## The maximum atomic spin moment and gap between filled and empty levels of point defects in crystals that contain oxygen

Here we look at 12 point defects in crystals that contain oxygen. For each one, the table gives the maximum atomic spin moment and gap between filled and empty levels as calculated with HISS using the unnamed code. As a preparation step, all crystal structures were relaxed with HSE06.

| crystal | crystal structure | defect | max. spin moment of an atom (μB) | gap between filled and empty levels (eV) |
|---|---|---|---|---|
| Y2Si2O7 | P2_1/m | Fe-doped, cell of 44 atoms | 3.16 | 3.3 |
| ZrO2 | P2_1/c | Na-doped, cell of 24 atoms | 0.87 | 3.2 |
| BaMoO4 | I4_1/a | Ti-doped, cell of 24 atoms | 0.81 | 3.3 |
| TaNO | C2/m | Ir-doped, cell of 36 atoms | 0.81 | 2.3 |
| AuPO4 | C2/c | Pt-doped, cell of 36 atoms | 0.60 | 2.9 |
| Ba2LaNbO6 | C2/m | P-doped, cell of 40 atoms | 0.53 | 1.9 |
| TiO2 | I4_1/amd | P-doped, cell of 30 atoms | 0.50 | 2.5 |
| Sr3Ti2O7 | I4/mmm | P-doped, cell of 48 atoms | 0.48 | 2.0 |
| AlCuO2 | P6_3/mmc | Se-doped, cell of 32 atoms | 0.37 | 1.7 |
| CaAl2O4 | P2_1/m | Hg-doped, cell of 56 atoms | 0.31 | 2.5 |
| BaSc2Se4O12 | P-1 | Ga-doped, cell of 38 atoms | 0.23 | 1.7 |
| HfO2 | Pca2_1 | 6.25% H | 0.09 | 1.3 |

As a general pattern, the gap between filled and empty levels tends to be larger where the maximum atomic spin moment is larger. Some crystals may not follow it. Exceptions do occur, such as P-doped Ba2LaNbO6 compared with Hg-doped CaAl2O4. With 0.53 μB against 0.31 μB, P-doped Ba2LaNbO6 has the larger maximum atomic spin moment, but its gap between filled and empty levels (1.9 eV) is smaller than that of Hg-doped CaAl2O4 (2.5 eV).